## Exercise on point defects in crystals that contain nitrogen: maximum shift of a host atom, outward shift of the neighbours and maximum gap near the Fermi level

For this exercise we calculated the maximum shift of a host atom, outward shift of the neighbours and maximum gap near the Fermi level of 12 point defects in crystals that contain nitrogen with LDA, using VASP 6.6.1, and collected the results in the table.

| crystal | crystal structure | defect | max. shift of a host atom (Å) | mean outward shift of neighbours (Å) | max. gap near the Fermi level (eV) |
|---|---|---|---|---|---|
| Si3N4 | P31c | Si vacancy (site 1 of 2), cell of 27 atoms | 1.070 | 0.47 | 2.7 |
| Be2SiSnN4 | I-4 | Sn vacancy, cell of 31 atoms | 0.559 | 0.53 | 3.1 |
| ZrSi5N8 | I-4 | Zr-on-Si antisite (site 1 of 2), cell of 28 atoms | 0.444 | 0.26 | 2.3 |
| Si9Ge3N16 | P1 | N vacancy (site 6 of 16), cell of 27 atoms | 0.379 | -0.08 | 1.2 |
| GaInN2 | P3m1 | N vacancy (next to 3 Ga and 1 In), cell of 35 atoms | 0.369 | 0.02 | 1.2 |
| AlN | wurtzite | N-on-Al antisite, cell of 36 atoms | 0.209 | 0.02 | 1.7 |
| Mg2SiSnN4 | I-4 | Mg vacancy (site 1 of 2), cell of 31 atoms | 0.198 | 0.20 | 1.3 |
| AlGa2In3N6 | P31m | Ga-on-In antisite, cell of 36 atoms | 0.172 | -0.15 | 0.8 |
| YScInN3 | P3m1 | Y vacancy, cell of 23 atoms | 0.164 | 0.14 | 1.5 |
| YAl2In2N5 | R3m | Al-on-In antisite (site 2 of 2), cell of 40 atoms | 0.138 | -0.13 | 1.1 |
| Mg2SiGeN4 | P2_1 | Ge-on-Si antisite, cell of 32 atoms | 0.100 | 0.09 | 3.6 |
| Sc2AlN3 | C2/m | Al-on-Sc antisite (site 1 of 2), cell of 36 atoms | 0.093 | -0.07 | 0.3 |

Crystals with a larger maximum gap near the Fermi level mostly have a larger outward shift of the neighbours as well, although this is a tendency rather than a strict rule. Compare the Ge-on-Si antisite in Mg2SiGeN4 with the Zr-on-Si antisite in ZrSi5N8. Although the Ge-on-Si antisite in Mg2SiGeN4 has the larger maximum gap near the Fermi level of the two (3.6 eV against 2.3 eV), its outward shift of the neighbours of 0.09 Å is smaller than the 0.26 Å of the Zr-on-Si antisite in ZrSi5N8.

One more exception: the maximum gap near the Fermi level is larger for the N-on-Al antisite in AlN (1.7 eV) than for the Mg vacancy in Mg2SiSnN4 (1.3 eV), but the outward shift of the neighbours of the N-on-Al antisite in AlN, 0.02 Å, is smaller than the 0.20 Å found for the Mg vacancy in Mg2SiSnN4. No crystal in the table exceeds the Ge-on-Si antisite in Mg2SiGeN4 in maximum gap near the Fermi level (3.6 eV), and none falls below the Al-on-Sc antisite in Sc2AlN3 (0.3 eV). The 6 crystals that contain silicon have a mean maximum gap near the Fermi level of 2.4 eV, the others one of 1.1 eV.